**Crystals of space group I-4m2 that contain phosphorus and their c-axis phonon-limited electron mobility at 300 K and minimum direct gap**

The following table gathers calculated c-axis phonon-limited electron mobility at 300 K and minimum direct gap for 9 crystals of space group I-4m2 that contain phosphorus. The calculations were performed in VASP 6.6.1 at the r2SCAN level. Mobilities combine HSE06 bands (VASP) with GGA electron–phonon couplings (Quantum ESPRESSO).

| crystal | c-axis phonon-limited electron mobility at 300 K (cm²/(V s)) | minimum direct gap (eV) |
|---|---|---|
| In2BP3 | 107.31 | 0.570 |
| Ga2BP3 | 4.34 | 0.935 |
| Al2BAsP2 | 91.24 | 1.131 |
| AlIn2AsP2 | 2140.55 | 1.365 |
| AlGa2AsP2 | 379.12 | 1.807 |
| Al2InP3 | 488.76 | 2.123 |
| Al2GaP3 | 490.68 | 2.169 |
| Al3As2P | 510.59 | 2.184 |
| Al3AsP2 | 527.69 | 2.216 |

The extremes of minimum direct gap are found in Al3AsP2 (2.216 eV) and In2BP3 (0.570 eV). There is a general tendency for the minimum direct gap to be larger in those crystals whose c-axis phonon-limited electron mobility at 300 K is higher. Compare AlIn2AsP2 with Al2GaP3: the c-axis phonon-limited electron mobility at 300 K is higher for AlIn2AsP2 (2140.55 cm²/(V s), against 490.68 cm²/(V s)), whereas the minimum direct gap is smaller (1.365 eV, against 2.169 eV). If one separates the 3 crystals that contain boron from the others, the mean minimum direct gap is 0.879 eV in the first group and 1.977 eV in the second.